### Mean nearest-neighbour distance, Fermi velocity and band gap of crystals of space group R3m

For 11 crystals of space group R3m, the mean nearest-neighbour distance, Fermi velocity and band gap were calculated with LDA using GPAW. The values are given below. Unlike the other columns, the mean atomic mass is taken from the formula rather than from the calculations.

```
crystal,mean atomic mass (u),mean nearest-neighbour distance (Å),mean Fermi velocity (×10⁵ m/s),band gap (eV)
GePbBi2,174,3.0032,8.729,0.0
TaS2,82,2.4421,2.867,0.0
TaSe2,113,2.5661,2.835,0.0
TaTe2,145,2.7540,2.680,0.0
ZrHfC,94,2.2442,4.038,0.0
LiAlPI,48,2.3923,2.842,0.0
ZnGeAs2,72,2.3887,5.075,0.0
Si3C,24,2.0052,8.049,0.0
TaTeS,114,2.5477,3.958,0.0
WC,98,2.1585,4.633,0.0
LiAlPCl,25,2.2873,2.358,0.0
```

A higher mean atomic mass mostly goes together with a larger mean nearest-neighbour distance in this table. An exception is found for WC and LiAlPI: WC has the higher mean atomic mass of the two (98 u against 48 u), yet its mean nearest-neighbour distance is smaller (2.1585 Å against 2.3923 Å). Likewise, for ZrHfC and ZnGeAs2 the mean atomic mass is higher for ZrHfC (94 u against 72 u), while the mean nearest-neighbour distance of ZrHfC is smaller (2.2442 Å against 2.3887 Å). A steady increase in mean nearest-neighbour distance is seen when one element is replaced by the next one down its group: TaS2 2.4421 Å, TaSe2 2.5661 Å, TaTe2 2.7540 Å. In terms of mean nearest-neighbour distance, GePbBi2 comes out on top with 3.0032 Å, and Si3C at the bottom with 2.0052 Å.